We calculated the work function, mean nearest-neighbour distance and density of states near the Fermi level of 7 films with (11-20) faces with PBE, using VASP, and collected the results in the table below.

| crystal | crystal structure | film | work function (eV) | mean nearest-neighbour distance (Å) | DOS within 0.2 eV of the Fermi level (states/eV per atom) |
|---|---|---|---|---|---|
| Lu(11-20) | hcp | 8.8 Å | 3.098 | 3.339 | 1.87 |
| GeSn2Pb(11-20) | P3m1 | 9.2 Å | 3.872 | 2.763 | 0.38 |
| AlCuAg(11-20) | R3m | 5.7 Å | 4.099 | 2.519 | 0.38 |
| NiPd(11-20) | R-3m | 6.7 Å | 4.526 | 2.517 | 1.64 |
| IrRu(11-20) | R-3m | 8.1 Å | 4.574 | 2.594 | 1.35 |
| InSb2P3(11-20) | P-6m2 | 4.7 Å | 4.658 | 2.597 | 0.55 |
| Co2NiSi6(11-20) | P-3m1 | 7.6 Å | 4.966 | 2.314 | 0.56 |

Within this set of crystals, the density of states near the Fermi level showed no clear dependence on the work function.